### Table of volume per atom and density for crystals of space group P3m1 that contain tin

Using GPAW 26.7.0 with PBEsol, we calculated the volume per atom and density for 14 crystals of space group P3m1 that contain tin. The table shows what came out. The mean atomic mass simply follows from each formula and does not come from the calculations.

| crystal | mean atomic mass (u) | volume per atom (Å³) | density (g/cm³) |
|---|---|---|---|
| Si2Sn | 58.29 | 24.472 | 3.96 |
| Si4Ge2SnC | 48.54 | 19.665 | 4.10 |
| Si4GeSn2C5 | 40.20 | 13.669 | 4.88 |
| Si2Ge9Sn | 69.05 | 23.263 | 4.93 |
| BaSnCO | 71.01 | 20.385 | 5.78 |
| SiSn2Pb | 118.18 | 31.907 | 6.15 |
| GeSn3C2 | 75.46 | 19.349 | 6.48 |
| Ge7SnPb4 | 121.33 | 29.307 | 6.87 |
| Ge3SnPb4 | 145.67 | 32.776 | 7.38 |
| AgSn | 113.29 | 21.345 | 8.81 |
| Cu5Pd4Sn3 | 91.63 | 14.787 | 10.29 |
| CuAgAu4Sn6 | 139.30 | 21.775 | 10.62 |
| AuPdSn2 | 135.20 | 20.962 | 10.71 |
| Co7Au2Sn3 | 96.88 | 14.197 | 11.33 |

The mean atomic mass and the density mostly rise together here. The tendency does not hold everywhere. Compare Ge3SnPb4 and Co7Au2Sn3: the mean atomic mass is 145.67 u for Ge3SnPb4 and 96.88 u for Co7Au2Sn3, while the density is 7.38 g/cm³ for Ge3SnPb4 and 11.33 g/cm³ for Co7Au2Sn3, so the density of Ge3SnPb4 is lower. Although the atoms of Ge3SnPb4 are heavier, it is the less dense of the two because they take up more room, with a volume per atom of 32.776 Å³ against 14.197 Å³ for Co7Au2Sn3. Density is the mean atomic mass divided by the volume per atom, so the extra room outweighs the extra mass. The density spans from 3.96 g/cm³ for Si2Sn to 11.33 g/cm³ for Co7Au2Sn3.